### Point defects in crystals that contain phosphorus: distance to the site's neighbours and change in volume per atom

The table below lists the distance to the site's neighbours and change in volume per atom of 12 point defects in crystals that contain phosphorus, as calculated with r2SCAN in VASP.

```
crystal,crystal structure,defect,mean distance to neighbours (Å),change in volume (%)
Al3P2N,P3m1,"Ge-doped, cell of 24 atoms",2.4881,8.52
RuP2,Pnnm,25% Ge,2.4664,4.57
Al5GaAs3P2N,Cm,"Sb-doped, cell of 36 atoms",2.5511,2.29
In8As5P3,P2,12.5% Sn,2.6891,1.96
MoP2,Cmc2_1,8.33% Ag,2.6091,1.54
TaNbP2,Imm2,20% Hf,2.5803,1.29
ZrCuSiP,P4/nmm,"Fe-doped, cell of 32 atoms",2.4672,-0.14
Ga3B4P7,I-4m2,16.7% Ge,2.3036,-0.34
CdSnP2,I-42d,"Ge-doped, cell of 40 atoms",2.3538,-1.25
LiFeP,P4/nmm,12.5% Cu,2.7036,-2.16
Ca2PI,R-3m,14.3% Se,3.1376,-2.76
CdP2,Pna2_1,25% Au,2.4522,-3.75
```

No consistent relation between the change in volume per atom and the distance to the site's neighbours can be seen in these data. At the upper end of the distance to the site's neighbours values stands Ca2PI with 14.3% Se, with 3.1376 Å. At the lower end stands Ga3B4P7 with 16.7% Ge, with 2.3036 Å.